**Computed densities of states near the Fermi level of crystals of three elements**

Calculated densities of states near the Fermi level are given here for 9 crystals of three elements. The method is PBEsol, and the program is Quantum ESPRESSO 7.5. These calculations start from structures relaxed with PBE. Unlike the other columns, the mean atomic mass follows directly from the formula.

| crystal | structure | DOS within 0.2 eV of the Fermi level (states/eV per atom) | mean atomic mass (u) |
|---|---|---|---|
| SrCo2As2 | I4/mmm | 1.01 | 71 |
| TlNi2S2 | I4/mmm | 0.94 | 77 |
| CrFeO3 | R32 | 0.86 | 31 |
| Hg5Te4S | I4/mmm | 0.60 | 155 |
| CoAgSi2 | Pmn2_1 | 0.44 | 56 |
| Al4CuRu | P4/mmm | 0.36 | 45 |
| Hf4CN3 | Pmmm | 0.28 | 96 |
| MoAsP | Cmc2_1 | 0.18 | 67 |
| Ga2CO | P3m1 | 0.13 | 42 |

Of the crystals in the table, SrCo2As2 has the highest density of states near the Fermi level, at 1.01 states/eV per atom. The lowest density of states near the Fermi level belongs to Ga2CO, at 0.13 states/eV per atom. Across this table, knowing the mean atomic mass of a crystal says little about its density of states near the Fermi level.